Calculations with vdW-DF3-opt1 in Quantum ESPRESSO 7.5 provide the volume per atom and density of 10 elemental crystals, which are given in the table below.

| crystal | volume per atom (Å³) | density (g/cm³) |
|---|---|---|
| Bi (R-3m) | 35.1 | 9.89 |
| Sb (fcc) | 26.9 | 7.51 |
| As (R-3m) | 21.4 | 5.80 |
| N (P4_2/mnm) | 19.1 | 1.22 |
| Ta (hcp) | 18.2 | 16.47 |
| P (P4_2/mnm) | 17.4 | 2.96 |
| Ti (hcp) | 16.7 | 4.75 |
| P (R-3m) | 16.1 | 3.20 |
| Ir (I4/mmm) | 14.7 | 21.75 |
| Ru (hcp) | 13.5 | 12.47 |

In this table, the density and the volume per atom show no clear relation. The density of a crystal follows from two quantities: the mean atomic mass and the volume per atom. Their ratio, with u and Å³ as units, times 1.6605 gives the density in g/cm³. Bi shows the largest volume per atom in the table (35.1 Å³), while the smallest belongs to Ru (13.5 Å³).